We calculated Fermi velocity, density of states near the Fermi level and net spin moment per atom for 13 crystals of space group P4mm with LAK, using VASP 6.6.1, and put the results in the table below. The structures themselves were relaxed beforehand with PBE. Just to be clear, the mean atomic mass comes from the formula, not from the calculations.

```
crystal,mean Fermi velocity (×10⁵ m/s),DOS within 0.2 eV of the Fermi level (states/eV per atom),mean atomic mass (u),net moment per atom (μB)
MnInNiAg,5.39,0.46,84.1,1.03
TiAlCoIr,3.95,0.32,81.5,0.27
TiAlCoNi,4.49,0.40,48.1,0.34
TiAlNiCu,4.23,0.57,49.3,0.30
MnCdNiAg,4.76,0.52,83.5,1.17
Mn2ZnPt,3.78,0.54,92.6,1.82
TaFeNiPt,3.72,0.79,122.6,1.03
CrFeNiPt,3.47,0.71,90.4,1.63
MnAlNiAg,3.98,0.55,62.1,0.86
MnGaNiAg,4.44,0.51,72.8,0.87
FeNiPtW,3.92,0.67,123.4,1.04
FeNiPtMo,3.85,0.67,101.4,1.00
TiAlCoAg,3.53,0.63,60.4,0.36
```

The range of net spin moment per atom runs from 0.27 μB for TiAlCoIr up to 1.82 μB for Mn2ZnPt. Roughly speaking, crystals with a higher mean atomic mass tend to have a larger net spin moment per atom too.

One exception is FeNiPtMo against MnCdNiAg: FeNiPtMo has the higher mean atomic mass (101.4 u versus 83.5 u), but its net spin moment per atom is smaller, 1.00 μB versus 1.17 μB. Of the crystals listed, 4 contain titanium. Their net spin moment per atom averages 0.32 μB, against 1.16 μB for the remaining ones.